For 14 crystals that contain vanadium, we calculated the mean nearest-neighbour distance and density with r2SCAN in VASP, and the results are listed in the table. The mean atomic mass follows from the formula of each crystal and was not calculated.

```
crystal      structure  mean nearest-neighbour distance (Å)  mean atomic mass (u)  density (g/cm³)
NbVO5               Cm                                 1.77                  32.0            4.064
VCrB2             C2/m                                 1.98                  31.1            6.018
NbVMo2S8          P2/m                                 2.38                  49.4            4.632
HfTiV4H8           I-4                                 1.82                  31.3            6.674
HfV2       cubic Laves                                 2.72                  93.5            9.626
VCr5Si2          P-4m2                                 2.31                  45.9            6.672
HfV3Si8           Amm2                                 2.46                  46.3            5.588
VFeSb     half-Heusler                                 2.49                  76.2            7.966
VMo3N4           P-3m1                                 2.13                  49.4            8.446
LuVO4           I4_1/a                                 1.82                  48.3            7.053
Ta3V3B8             Cm                                 2.01                  55.9            9.810
V2CrFe         Heusler                                 2.48                  52.4            7.402
V3AlC2        P6_3/mmc                                 2.13                  34.0            5.182
LiVO3              R-3                                 1.79                  21.2            3.649
```

The largest mean nearest-neighbour distance in the table belongs to HfV2, at 2.72 Å, and the smallest to NbVO5, at 1.77 Å. On the whole, mean nearest-neighbour distance and mean atomic mass move in the same direction here. Crystals with a larger mean nearest-neighbour distance mostly show a higher mean atomic mass.

A counterexample is HfV3Si8, which has a larger mean nearest-neighbour distance than Ta3V3B8 (2.46 Å against 2.01 Å) and still a mean atomic mass that is lower (46.3 u against 55.9 u). The mean nearest-neighbour distance hardly differs between HfV3Si8 (2.46 Å) and VFeSb (2.49 Å). The mean atomic mass, on the other hand, does: 46.3 u against 76.2 u.